Calculated effective electron mass and mean nearest-neighbour distance for crystals of four elements

For 8 crystals of four elements, the effective electron mass and mean nearest-neighbour distance were calculated with PBE in VASP 6.6.1 and collected in the table below.

| crystal | structure | electron mass (mₑ) | mean nearest-neighbour distance (Å) |
|---|---|---|---|
| MgZn3Cd2O6 | Cm | 0.133 | 2.03 |
| CsRbSn2Cl6 | P4/mmm | 0.209 | 3.03 |
| HfTiSn2O6 | Fm-3m | 0.249 | 2.16 |
| HfZnIn2O6 | R-3 | 0.287 | 2.11 |
| LuYSi2O7 | C2/m | 0.489 | 1.75 |
| TaNbH2O6 | R-3 | 0.557 | 1.58 |
| SrCaHf2O6 | Pmm2 | 0.652 | 2.15 |
| Ba3ZrTi2O9 | Pmm2 | 0.767 | 2.13 |

No clear relation between the effective electron mass and the mean nearest-neighbour distance appeared in this table. No crystal in the table exceeded Ba3ZrTi2O9 in effective electron mass, which came to 0.767 mₑ, and none fell below MgZn3Cd2O6, at 0.133 mₑ.